### Calculated Young's modulus, volume per atom and longitudinal speed of sound for crystals that contain molybdenum

This table lists Young's modulus, volume per atom and longitudinal speed of sound for 10 crystals that contain molybdenum, all calculated with PET-OMat-S in UPET 0.3.1.

```
crystal     structure  Young's modulus (GPa)  volume per atom (Å³)  longitudinal speed of sound (km/s)
TaWMo2N4         P3m1                    520                 10.36                                7.12
V3MoC2          P-3m1                    252                 11.36                                7.21
Co2NiMo          Pmm2                    243                 11.90                                5.81
FeNi2Mo2         C2/m                    207                 12.76                                5.82
Ni3Ag3Mo2          Pm                     93                 14.59                                4.31
WMoN3F3            Cm                    113                 16.06                                5.50
Nb3AlCuMo3       Pmm2                    157                 16.21                                5.47
AgMo           P4/mmm                    125                 16.35                                4.64
Nb3AlRhMo3       Pmm2                    236                 16.39                                6.03
Ta3W4Mo            Pm                    246                 17.17                                4.67
```

Of all the crystals listed, TaWMo2N4 comes out with the highest Young's modulus, 520 GPa, while Ni3Ag3Mo2 has the lowest, 93 GPa. There's a general trend here: the higher the longitudinal speed of sound, the higher the Young's modulus, more or less. One exception is FeNi2Mo2 against Ta3W4Mo: FeNi2Mo2 has the higher longitudinal speed of sound (5.82 km/s versus 4.67 km/s), but its Young's modulus is lower, 207 GPa versus 246 GPa. TaWMo2N4 and V3MoC2 show that matching longitudinal speed of sound doesn't mean matching Young's modulus: 7.12 km/s and 7.21 km/s for longitudinal speed of sound, but 520 GPa and 252 GPa for Young's modulus. The 3 crystals that contain tungsten have a mean Young's modulus of 293 GPa, the rest 188 GPa.